Net spin moments per atom in a set of crystals that contain vanadium

The net spin moments per atom shown here for 7 crystals that contain vanadium were obtained by calculation, with MS2 as the method and VASP as the program. The crystal structures were relaxed beforehand with PBE. The mean atomic mass comes straight from the formula and is not an outcome of the calculations.

| crystal | net moment per atom (μB) | mean atomic mass (u) |
|---|---|---|
| Ti2NbVO8 (C222) | 0.17 | 30.6 |
| VGeO4 (Cmmm) | 0.17 | 31.3 |
| VO2 (I4_1/amd) | 0.33 | 27.6 |
| VO2 (Imma) | 0.33 | 27.6 |
| NbV2MoO8 (Cmmm) | 0.38 | 34.9 |
| NbV2Zn (Ama2) | 0.51 | 65.0 |
| VSiSnC (P3m1) | 0.84 | 52.4 |

If we compare the net spin moment per atom with the mean atomic mass, we find that the two rise together for the most part. The tendency does not always hold. For VO2 (I4_1/amd) the net spin moment per atom is 0.33 μB, for VGeO4 it is 0.17 μB. The mean atomic mass of VO2 (I4_1/amd) is 27.6 u, which is lower than the 31.3 u of VGeO4.

It should be said that such calculations cannot tell us whether each of these crystals can actually be made. Some are known only on paper.